## Maximum zone-centre phonon frequency without LO shift, Debye temperature, Poisson's ratio and volume per atom for a set of crystals that contain niobium

Here you find 12 crystals that contain niobium with their maximum zone-centre phonon frequency without LO shift, Debye temperature, Poisson's ratio and volume per atom, all calculated with PET-OMat-S using UPET.

```
crystal      structure  max. phonon at Γ, no LO shift (cm⁻¹)  elastic Debye temperature (K)  Poisson's ratio  volume per atom (Å³)
NbMnB2            Amm2                                   782                         742.16            0.217                  10.1
Ta2Nb2CrWN6        P-6                                   667                         506.24            0.304                  11.1
Nb4WCN4            R3m                                   667                         482.70            0.351                  11.0
Ta2NbSiC2         I4mm                                   653                         401.28            0.312                  14.2
Nb5C2N3           C2/m                                   648                         620.56            0.291                  11.3
Ta4Nb3C7          R-3m                                   644                         569.27            0.263                  11.3
TiTa2NbO8         Cmmm                                   642                         504.78            0.314                  11.8
Zr2Nb3C2N3         R3m                                   642                         629.67            0.268                  11.7
HfNbWC3           P3m1                                   625                         564.27            0.244                  11.4
ZrNb4N5           C2/m                                   588                         546.74            0.324                  11.3
Ti3NbSi4          Pmmm                                   381                         456.28            0.325                  15.1
NbW          CsCl type                                   229                         266.73            0.386                  17.1
```

Of all entries, NbW has the highest Poisson's ratio, at 0.386, and NbMnB2 the lowest, at 0.217. I see a tendency for Debye temperature and Poisson's ratio to move in opposite directions, with some exceptions. There are exceptions, such as Nb4WCN4 and Ta2NbSiC2: Nb4WCN4 has the higher Debye temperature (482.70 K against 401.28 K), yet its Poisson's ratio is higher (0.351 against 0.312).